# On the ionisation energy, electron affinity and band gap of films with (100) faces

For 9 films with (100) faces we list here the ionisation energy, electron affinity and band gap, which were obtained from calculations with PBE0@PBE, carried out in GPAW 26.7.0. All structures had first been relaxed with PBEsol, and the present calculations were carried out on these relaxed structures.

| crystal | crystal structure | film | ionisation energy (eV) | electron affinity (eV) | band gap (eV) |
|---|---|---|---|---|---|
| ZrO2(100) | P2_1/c | 10.1 Å | 8.82 | 2.70 | 6.13 |
| Cd4HgTe5(100) | I-4 | 20.5 Å | 5.93 | 3.96 | 1.97 |
| HfO2(100) | I4_1/amd | 6.0 Å | 8.05 | 1.46 | 6.59 |
| SiGeN2O(100) | P2_1 | 19.2 Å | 8.17 | 2.94 | 5.23 |
| Si2Ge3Sn(100) | I-4m2 | 4.0 Å, H-capped | 5.41 | 2.56 | 2.86 |
| AlIn4As3P2(100) | C2 | 18.7 Å | 5.00 | 2.89 | 2.11 |
| Cs3I2Br(100) | Cmmm | 6.3 Å | 5.94 | 0.91 | 5.04 |
| SnSiO4(100) | Pmn2_1 | 4.4 Å | 8.55 | 6.47 | 2.08 |
| MgZn4S5(100) | I-4 | 4.3 Å | 7.55 | 3.55 | 3.99 |

Among these crystals the band gap is largest for HfO2(100), at 6.59 eV, and smallest for Cd4HgTe5(100), at 1.97 eV. The band gap broadly moves against the electron affinity, so that crystals whose electron affinity is larger tend to have a band gap that is smaller. Compare SiGeN2O(100) and Si2Ge3Sn(100). Although the electron affinity of SiGeN2O(100) is larger (2.94 eV against 2.56 eV), its band gap (5.23 eV) is larger than the 2.86 eV of Si2Ge3Sn(100). Averaged over the 4 crystals that contain oxygen, the band gap comes to 5.01 eV, compared with 3.19 eV for the remainder. SiGeN2O(100) and AlIn4As3P2(100) have nearly the same electron affinity, 2.94 eV and 2.89 eV, but their band gaps differ clearly, at 5.23 eV and 2.11 eV.